### Band gaps across crystals of three elements

For 13 crystals of three elements I calculated the band gaps with HSE06@PBE, using GPAW, and collected the results in the table below. Before these calculations, the structures had been relaxed with a different method, PBE. Only the mean atomic mass is not a result of the calculations, since it is just the formula weight divided by the number of atoms.

\begin{tabular}{lrrr}
\hline
crystal & structure & mean atomic mass (u) & band gap (eV) \\
\hline
ZrGeO3 & P4mm & 42.37 & 2.455 \\
BaWO4 & I4\_1/a & 64.19 & 6.428 \\
YGaP2 & P-4m2 & 55.14 & 1.024 \\
In6WO12 & R-3 & 56.04 & 3.269 \\
Ba2SO & P3m1 & 80.68 & 3.396 \\
CsNaF2 & P4/mmm & 48.47 & 5.869 \\
Ga2AsP & P2/m & 61.34 & 0.942 \\
BaPt2Se3 & P4\_12\_12 & 127.40 & 1.627 \\
NbGaC2 & P6\_3mc & 46.66 & 1.105 \\
HfSnO4 & P2\_1/c & 60.20 & 4.040 \\
ZrHfO4 & P4/mmm & 55.62 & 5.220 \\
Ca2NCl & P-3m1 & 32.40 & 3.358 \\
MgBeO2 & Cm & 16.33 & 6.013 \\
\hline
\end{tabular}

Of all the entries, Ga2AsP has the smallest band gap (0.942 eV), while BaWO4 has the largest (6.428 eV). There is no clear trend linking band gap and mean atomic mass among the entries here.